### Density, volume per atom and net spin moment per atom of crystals of space group P4/mmm from calculation

The following table gives calculated values of density, volume per atom and net spin moment per atom for 13 crystals of space group P4/mmm. The calculations were carried out in VASP 6.6.1 at the PBEsol level. The mean atomic mass is included for comparison. It follows from the formula and is not an outcome of the calculations.

```
crystal,density (g/cm³),volume per atom (Å³),net moment per atom (μB),mean atomic mass (u)
NiPt6Ge,18.7,14.469,0.000,163
Al3CoCu2,6.0,12.341,0.056,44
TiAl2BiO6,6.8,9.935,0.100,41
La2ScFeO6,6.6,11.998,0.230,47
Ti3CrN4,5.7,9.108,0.269,31
Mn6NiPt,11.0,10.971,0.297,73
Ti2MnPbO6,6.5,11.523,0.500,45
EuTi2PbO6,7.7,11.862,0.681,55
Mn3Zn4W,9.5,13.344,1.156,76
MgFeCo2,6.8,12.089,1.171,50
Mn3Zn4Fe,8.0,12.551,1.323,60
Co3Pd,10.2,11.539,1.340,71
Co2Pd,8.1,15.266,1.407,75
```

Crystals with a higher density tend to have a higher mean atomic mass as well, although the trend is not strict. An exception to the trend appears when TiAl2BiO6 is compared with Ti2MnPbO6. The density of TiAl2BiO6, 6.8 g/cm³, is higher than that of Ti2MnPbO6, 6.5 g/cm³, and still its mean atomic mass is lower, 41 u against 45 u.

For Ti2MnPbO6, the mean atomic mass is higher than for TiAl2BiO6, yet the density is lower. The reason lies in the volume per atom: 11.523 Å³ for Ti2MnPbO6 against 9.935 Å³ for TiAl2BiO6. Because density is the mean atomic mass divided by this volume, the roomier packing decides the comparison. In the results for Mn6NiPt and Mn3Zn4W, the expected ordering is broken once more, as the mean atomic mass of Mn6NiPt, 73 u, is lower than the 76 u of Mn3Zn4W, even though Mn6NiPt has the higher density, with 11.0 g/cm³ compared with 9.5 g/cm³. The lower density of Mn3Zn4W compared with Mn6NiPt comes despite its heavier atoms. It follows from the volume per atom, which is 13.344 Å³ for Mn3Zn4W and only 10.971 Å³ for Mn6NiPt, and since density is mass over volume per atom, this is the whole explanation.